Computed ionisation energy, band gap, electron affinity and surface energy of films with (010) faces

For 10 films with (010) faces, we calculated the ionisation energy, band gap, electron affinity and surface energy with PBEsol in Quantum ESPRESSO, and the results are collected below.

| crystal | crystal structure | film | ionisation energy (eV) | band gap (eV) | electron affinity (eV) | surface energy (J/m²) |
|---|---|---|---|---|---|---|
| ZrGeO4(010) | Cmmm | 10.0 Å | 6.965 | 0.68 | 6.3 | 1.26 |
| AlGaIn3P5(010) | Imm2 | 6.0 Å | 5.204 | 0.26 | 4.9 | 0.83 |
| Al3SbAsP(010) | Cm | 8.2 Å | 5.329 | 0.98 | 4.3 | 0.74 |
| Al2GaInS6(010) | Cm | 3.7 Å | 5.619 | 1.42 | 4.2 | 0.47 |
| Pb2O3(010) | Cmcm | 16.6 Å | 5.252 | 1.12 | 4.1 | 0.35 |
| BiF3(010) | Pnma | 10.8 Å | 8.386 | 4.63 | 3.8 | 0.37 |
| BaSn2PbS4(010) | C2/m | 6.3 Å | 3.907 | 0.64 | 3.3 | 0.53 |
| AlBN2(010) | Cm | 8.1 Å | 4.808 | 2.07 | 2.7 | 1.51 |
| ZrHfO4(010) | Pmmn | 3.6 Å | 6.127 | 3.65 | 2.5 | 0.99 |
| CaMgC2N4(010) | C2/m | 8.6 Å | 4.683 | 3.06 | 1.6 | 0.60 |

Of all the entries, BiF3(010) comes out with the largest band gap (4.63 eV) and AlGaIn3P5(010) with the smallest band gap (0.26 eV). There is a general tendency here: where the band gap is larger, the electron affinity is usually smaller. Comparing Al2GaInS6(010) and BaSn2PbS4(010) shows an exception. The band gap is larger for Al2GaInS6(010) (1.42 eV) than for BaSn2PbS4(010) (0.64 eV). The electron affinity, however, is larger for Al2GaInS6(010) (4.2 eV) than for BaSn2PbS4(010) (3.3 eV).